**Films with (100) faces and their calculated ionisation energy and minimum direct gap**

The table below lists the ionisation energy and minimum direct gap of 13 films with (100) faces, all calculated with PBE in SIESTA. The crystal structures used here had been relaxed beforehand with PBEsol.

| crystal | crystal structure | film | ionisation energy (eV) | minimum direct gap (eV) |
|---|---|---|---|---|
| Ag2GeO3(100) | Pmmn | 6.1 Å | 5.32 | 0.26 |
| GeSnO4(100) | Pmn2_1 | 9.2 Å | 6.47 | 0.37 |
| Al3In2P5(100) | Imm2 | 6.0 Å | 5.36 | 0.75 |
| Zn5Te2S3(100) | C2 | 8.9 Å | 5.18 | 1.44 |
| MgGeO3(100) | – | 11 Å, O at the surface | 6.47 | 1.92 |
| Sr2MgB2S6(100) | C2/m | 4.8 Å | 3.92 | 2.03 |
| ZnSiN2(100) | Pna2_1 | 10.5 Å | 5.45 | 2.17 |
| RbLiS(100) | P4/nmm | 6.5 Å | 3.62 | 2.23 |
| AlGaO3(100) | C2/m | 11.7 Å | 6.81 | 3.14 |
| SrLaGaO4(100) | I4mm | 3.8 Å | 4.37 | 3.16 |
| GaPO4(100) | I-4 | 9.9 Å | 8.43 | 3.30 |
| SrHfO3(100) | I4/mcm | 5.7 Å | 4.87 | 4.15 |
| K5Br2Cl3(100) | Immm | 9.0 Å | 5.47 | 4.54 |

The minimum direct gap and the ionisation energy do not appear to be related in any clear way here. Although AlGaO3(100) and SrLaGaO4(100) are nearly equal in minimum direct gap, at 3.14 eV and 3.16 eV, they differ clearly in ionisation energy, at 6.81 eV and 4.37 eV.